This table contains maximum zone-centre phonon frequency without LO shift, mean nearest-neighbour distance and Young's modulus of 14 crystals with the rock-salt structure. The values come from CHGNet 0.3.0 calculations run in the chgnet package.

| crystal | max. phonon at Γ, no LO shift (cm⁻¹) | mean nearest-neighbour distance (Å) | Young's modulus (GPa) |
|---|---|---|---|
| MgO | 345.8 | 2.1284 | 194.69 |
| NaH | 334.6 | 2.4130 | 30.68 |
| AlN | 286.9 | 2.0325 | 336.91 |
| TiN | 270.8 | 2.1238 | 201.38 |
| ZrN | 247.7 | 2.3074 | 134.28 |
| TaC | 234.8 | 2.2424 | 155.55 |
| HfN | 220.5 | 2.2662 | 127.34 |
| VN | 213.2 | 2.0632 | 36.06 |
| ScN | 211.0 | 2.2614 | 177.50 |
| LaS | 171.7 | 2.9384 | 51.74 |
| HfC | 146.6 | 2.3251 | 238.61 |
| YAs | 108.1 | 2.9144 | 40.38 |
| LaAs | 63.8 | 3.0707 | 32.38 |
| PbTe | 26.8 | 3.2873 | 12.94 |

The data show a tendency for mean nearest-neighbour distance to decrease as Young's modulus increases: entries with a higher Young's modulus mostly have a smaller mean nearest-neighbour distance. HfC and VN do not follow this tendency. HfC has the higher Young's modulus (238.61 GPa against 36.06 GPa), but its mean nearest-neighbour distance is larger (2.3251 Å against 2.0632 Å).

Going down the group in TiN 201.38 GPa, ZrN 134.28 GPa, HfN 127.34 GPa, the Young's modulus becomes smaller each time. AlN has the highest Young's modulus, at 336.91 GPa. PbTe has the lowest, at 12.94 GPa.